VASP 6.6.1 calculations with PBEsol gave the defect formation energy and gap between filled and empty levels of the 13 point defects in crystals that contain sulfur in the table.

```
crystal     crystal structure                                                                   defect  defect formation energy (eV)  gap between filled and empty levels (eV)
NbCu3S4                 P-43m                                      Cu-on-Nb antisite, cell of 32 atoms                          4.74                                       0.0
Na2S             antifluorite                                              S vacancy, cell of 47 atoms                          3.98                                       1.0
MgZnCd2S4                P3m1                      S vacancy (next to 1 Cd and 3 Mg), cell of 31 atoms                          3.49                                       1.7
ZnHgS2                     Cm  Zn vacancy, +0.5% biaxial strain in the (10-10) plane, cell of 31 atoms                          3.34                                       0.0
Zn3Te2S                  P3m1                               Te vacancy (site 3 of 4), cell of 35 atoms                          2.75                                       0.2
BeCd3Se2S2               P3m1                               S vacancy (next to 4 Cd), cell of 31 atoms                          2.65                                       0.8
MnCd4S5                   R3m                                S vacancy (site 1 of 5), cell of 29 atoms                          2.65                                       0.4
Cd4Te2SeS                Pmm2                                              S vacancy, cell of 31 atoms                          2.56                                       1.1
K3NaS2O8                P-3m1                                         H interstitial, cell of 29 atoms                          2.34                                       0.4
W2SnSe2S4                   –                 Sn-on-Se antisite (8-fold site), sheet, cell of 27 atoms                          1.91                                       0.2
Ge3TeSeS                 P3m1                                       Ge-on-S antisite, cell of 24 atoms                          1.31                                       0.0
Sb4Te3S3                  P-1                               Sb vacancy (6-fold site), cell of 29 atoms                          0.88                                       0.0
Be4CdSe2S3                R3m                                         O interstitial, cell of 41 atoms                         -0.39                                       1.8
```

The 5 crystals that contain cadmium have a mean gap between filled and empty levels of 1.2 eV, the others one of 0.2 eV. Here the gap between filled and empty levels gives no clear indication of the defect formation energy.